The table lists the density and band gap of 18 crystals with the half-Heusler structure, calculated with PBE in Quantum ESPRESSO. Unlike the other columns, the mean atomic mass comes from the formula alone.

| crystal | density (g/cm³) | band gap (eV) | mean atomic mass (u) |
|---|---|---|---|
| NaLiS | 1.7 | 3.076 | 20.7 |
| MnClF | 3.7 | 2.394 | 36.5 |
| CdHF | 5.6 | 2.153 | 44.1 |
| NbCoSn | 8.5 | 1.002 | 90.2 |
| HfNiSi | 9.1 | 0.688 | 88.4 |
| ZrNiGe | 7.2 | 0.685 | 74.2 |
| ScPtSb | 9.2 | 0.641 | 120.6 |
| VCoSn | 7.8 | 0.633 | 76.2 |
| HfNiGe | 10.2 | 0.565 | 103.3 |
| TiNiSn | 7.1 | 0.453 | 75.1 |
| HfNiSn | 10.3 | 0.370 | 118.6 |
| VFeSb | 7.8 | 0.336 | 76.2 |
| HfNiPb | 12.3 | 0.244 | 148.1 |
| LuAuSn | 11.1 | 0.000 | 163.5 |
| AlCuRu | 7.0 | 0.000 | 63.9 |
| KAgO | 4.7 | 0.000 | 54.3 |
| NiIrSi | 10.8 | 0.000 | 93.0 |
| HfCuSb | 9.0 | 0.000 | 121.3 |

As a rule, where the density is higher, the mean atomic mass is higher too. Exceptions exist. For NiIrSi, the density is 10.8 g/cm³ and the mean atomic mass 93.0 u, for HfCuSb they are 9.0 g/cm³ and 121.3 u, so the density of NiIrSi is higher while its mean atomic mass is lower. With more room per atom (22.3 Å³ against 14.3 Å³), HfCuSb ends up less dense than NiIrSi, even though its atoms are heavier. Averaged over the 5 crystals that contain hafnium, the density is 10.2 g/cm³, against 7.1 g/cm³ for the others.

With PBE, calculated band gaps tend to fall short of measured ones. PBE tends to overestimate volumes slightly and hence underestimate densities.